## Calculated mean nearest-neighbour distance and band gap across films that contain tellurium

Listed below are 6 films that contain tellurium, each with its mean nearest-neighbour distance and band gap as calculated with PBEsol in the unnamed code.

```
crystal,crystal structure,film,mean nearest-neighbour distance (Å),band gap (eV)
CdTe(110),zinc blende,20.6 Å,2.786,1.031
La3PTe2(110),I4/mmm,9.5 Å,2.951,0.000
Mg2Zn3Te5(010),R3m,4.4 Å,2.604,2.637
In5TlTe3(110),–,"12 Å, Tl at the surface",2.954,0.000
CdPbTe2(11-20),R-3m,9.0 Å,2.857,0.522
In2CuAgTe2Se2(100),C2,15.2 Å,2.522,0.691
```

A larger mean nearest-neighbour distance is, for the most part, accompanied by a smaller band gap. For CdTe(110), the mean nearest-neighbour distance of 2.786 Å exceeds the 2.522 Å of In2CuAgTe2Se2(100), yet its band gap is larger, 1.031 eV against 0.691 eV, contrary to the trend. The mean nearest-neighbour distance ranges from 2.522 Å for In2CuAgTe2Se2(100) to 2.954 Å for In5TlTe3(110).